Calculated values of formation energy, volume per atom, bulk modulus and transverse speed of sound are given below for 13 crystals of space group Cc that contain phosphorus. All were obtained with PET-OMat-S in UPET.

\begin{tabular}{lrrrr}
\hline
crystal & formation energy (eV/atom) & volume per atom (Å³) & bulk modulus (GPa) & transverse speed of sound (km/s) \\
\hline
TaNb3P4 & -0.9680 & 16.093 & 189 & 3.824 \\
Nb3AsP2 & -0.8682 & 16.735 & 175 & 3.790 \\
ZnSiAsP & -0.2559 & 20.705 & 76 & 3.486 \\
LiPSe2 & -0.5212 & 21.965 & 17 & 2.011 \\
Al3As2P & -0.5276 & 22.599 & 72 & 3.599 \\
Ga2InAsP2 & -0.3199 & 23.506 & 63 & 2.897 \\
ZnSnAsP & -0.1940 & 24.711 & 58 & 2.616 \\
ScAlAsP & -0.6837 & 24.756 & 64 & 2.299 \\
GaIn2AsP2 & -0.2725 & 25.389 & 58 & 2.661 \\
AlTlAsP & -0.1860 & 25.642 & 57 & 2.376 \\
In3AsP2 & -0.2291 & 27.470 & 54 & 2.477 \\
CdSnAsP & -0.1148 & 27.837 & 48 & 2.287 \\
CdPbAsP & 0.0610 & 29.485 & 45 & 1.805 \\
\hline
\end{tabular}

Values of the bulk modulus range from 17 GPa for LiPSe2 to 189 GPa for TaNb3P4. Crystals with a higher bulk modulus tend to have a higher transverse speed of sound as well, though not without exceptions. An exception is seen for ScAlAsP and ZnSnAsP: ScAlAsP has the higher bulk modulus of the two (64 GPa against 58 GPa), yet its transverse speed of sound is lower (2.299 km/s against 2.616 km/s).